I computed the band gap and formation energy for 6 crystals of space group Cm with PBEsol, using Quantum ESPRESSO, and collect the results in the following table. The mean atomic mass is not a result of my calculations. It follows directly from the formula.

| crystal | band gap (eV) | mean atomic mass (u) | formation energy (eV/atom) |
|---|---|---|---|
| In3SbAs2 | 0.00 | 102.7 | -0.140 |
| Ga2In4Sb2AsP3 | 0.00 | 84.2 | -0.151 |
| Cu4HgSe2S3 | 0.00 | 70.9 | -0.149 |
| InB2PN2 | 0.75 | 32.6 | -0.182 |
| Al4GaB3P8 | 0.57 | 28.6 | -0.270 |
| B6AsP5 | 1.02 | 24.6 | -0.363 |

The 3 crystals that contain boron have a mean band gap of 0.78 eV. For the others the mean is 0.00 eV. Crystals with a higher formation energy mostly have a smaller band gap. Not every pair follows this. For InB2PN2 the formation energy is -0.182 eV/atom and for Al4GaB3P8 it is -0.270 eV/atom, so InB2PN2 has the higher formation energy, yet the band gap of InB2PN2, 0.75 eV, is larger than that of Al4GaB3P8, 0.57 eV.